For 8 point defects in crystals that contain germanium, the defect formation energy and outward shift of the neighbours were computed with PET-OMat-S using UPET, and the results are given in the table.

```
crystal     crystal structure                                              defect  defect formation energy (eV)  mean outward shift of neighbours (Å)
ZrTi3Si3Ge                 Pm          Ti vacancy (site 1 of 3), cell of 31 atoms                         2.842                                 -0.06
Si6GeC5                    Cm    Si-on-C antisite (site 5 of 5), cell of 24 atoms                         2.997                                  0.22
SiGe5N8                  R-3m          N vacancy (next to 4 Ge), cell of 27 atoms                         1.932                                 -0.01
SiGe                     Pmma                 Si-on-Ge antisite, cell of 32 atoms                        -0.048                                 -0.04
Si2GeC                  P-4m2                        Ge vacancy, cell of 31 atoms                        -1.202                                 -0.24
Si2Ge3SnN8                 Pm           N vacancy (site 3 of 8), cell of 41 atoms                         3.741                                  0.02
GeBiSbTe4                   –  Te vacancy (next to 3 Bi), sheet, cell of 27 atoms                         1.286                                 -0.08
W3MoSi7Ge                  Pm          Si vacancy (site 2 of 7), cell of 23 atoms                         2.190                                 -0.01
```

Values of the defect formation energy extend from 3.741 eV in the case of the N vacancy in Si2Ge3SnN8 to -1.202 eV in the case of the Ge vacancy in Si2GeC. In most cases, a crystal with a higher defect formation energy than another also has the larger outward shift of the neighbours of the two. The tendency does not hold for the Ti vacancy in ZrTi3Si3Ge and the N vacancy in SiGe5N8: the Ti vacancy in ZrTi3Si3Ge has the higher defect formation energy of the two, 2.842 eV against 1.932 eV, but its outward shift of the neighbours, -0.06 Å, is smaller than that of the N vacancy in SiGe5N8, -0.01 Å.